Crystals of space group P2_1/c compared by density, mean nearest-neighbour distance and formation energy

Below are 9 crystals of space group P2_1/c with their density, mean nearest-neighbour distance and formation energy, as calculated using SevenNet 0.13.0 with SevenNet-0.

<table>
<tr><th>crystal</th><th>density (g/cm³)</th><th>mean nearest-neighbour distance (Å)</th><th>formation energy (eV/atom)</th></tr>
<tr><td>ZrHfO4</td><td>7.1</td><td>2.10</td><td>−3.45</td></tr>
<tr><td>BiSbO4</td><td>7.1</td><td>2.01</td><td>−1.33</td></tr>
<tr><td>YTaO4</td><td>7.2</td><td>2.01</td><td>−3.28</td></tr>
<tr><td>HfTiO4</td><td>6.9</td><td>1.99</td><td>−3.30</td></tr>
<tr><td>TiGeO4</td><td>5.0</td><td>1.92</td><td>−2.32</td></tr>
<tr><td>TiO2</td><td>4.5</td><td>1.92</td><td>−3.03</td></tr>
<tr><td>BiAsO4</td><td>6.9</td><td>1.83</td><td>−1.34</td></tr>
<tr><td>Li2SO4</td><td>2.1</td><td>1.62</td><td>−1.94</td></tr>
<tr><td>Na2CuC2O6</td><td>2.8</td><td>1.55</td><td>−1.49</td></tr>
</table>

Crystals with a higher density mostly have a larger mean nearest-neighbour distance as well, though not in every case. One exception: YTaO4 has the higher density (7.2 g/cm³ against 7.1 g/cm³ for ZrHfO4), yet its mean nearest-neighbour distance (2.01 Å) is smaller than that of ZrHfO4 (2.10 Å). The highest density in the table belongs to YTaO4 (7.2 g/cm³), the lowest to Li2SO4 (2.1 g/cm³).